# Values of density and volume per atom in a set of crystals with the spinel structure

For 19 crystals with the spinel structure, the density and volume per atom were calculated with SevenNet-0 using SevenNet, and the results are collected below. The mean atomic mass is taken from the formulas. It is not an output of the calculations.

| crystal | mean atomic mass (u) | density (g/cm³) | volume per atom (Å³) |
|---|---|---|---|
| Co2CuO4 | 35.1 | 6.1 | 9.51 |
| CdAl2O4 | 32.9 | 5.0 | 10.86 |
| MnNi2O4 | 33.8 | 5.4 | 10.32 |
| LiMn2S4 | 35.0 | 3.4 | 17.07 |
| ZnCr2O4 | 33.3 | 5.1 | 10.86 |
| ZnGa2O4 | 38.4 | 5.9 | 10.81 |
| MgIn2O4 | 45.4 | 5.7 | 13.30 |
| ZnAl2O4 | 26.2 | 4.5 | 9.77 |
| Ga2CuO4 | 38.1 | 5.9 | 10.75 |
| MgAl2O4 | 20.3 | 3.5 | 9.74 |
| In2CuO4 | 51.0 | 6.5 | 13.10 |
| MgIn2S4 | 54.6 | 3.9 | 23.01 |
| Y2CdS4 | 59.8 | 3.8 | 25.86 |
| Sc2ZnO4 | 31.3 | 4.2 | 12.28 |
| MgGa2O4 | 32.5 | 5.0 | 10.81 |
| ZnIn2S4 | 60.5 | 4.5 | 22.18 |
| LiMn2Te4 | 89.6 | 5.4 | 27.59 |
| Sc2ZnSe4 | 67.3 | 4.6 | 24.40 |
| MgRh2O4 | 42.0 | 6.0 | 11.60 |

The largest volume per atom in the table belongs to LiMn2Te4 (27.59 Å³), the smallest volume per atom to Co2CuO4 (9.51 Å³). The volume per atom is usually larger where the mean atomic mass is higher. Co2CuO4 runs against this trend: its mean atomic mass is higher than that of Sc2ZnO4 (35.1 u against 31.3 u), yet its volume per atom is smaller (9.51 Å³ against 12.28 Å³). A further departure occurs for MgRh2O4 and LiMn2S4: although MgRh2O4 has a higher mean atomic mass (42.0 u versus 35.0 u), its volume per atom (11.60 Å³) is smaller than that of LiMn2S4 (17.07 Å³). Replacing one element by the next member down its group raises the volume per atom each time (MgAl2O4 9.74 Å³, MgGa2O4 10.81 Å³, MgIn2O4 13.30 Å³). For the 13 crystals that contain oxygen, the mean volume per atom comes to 11.05 Å³. The other crystals average 23.35 Å³. For Co2CuO4 and LiMn2S4, the mean atomic mass is almost the same, 35.1 u and 35.0 u, whereas the volume per atom is clearly different, 9.51 Å³ and 17.07 Å³.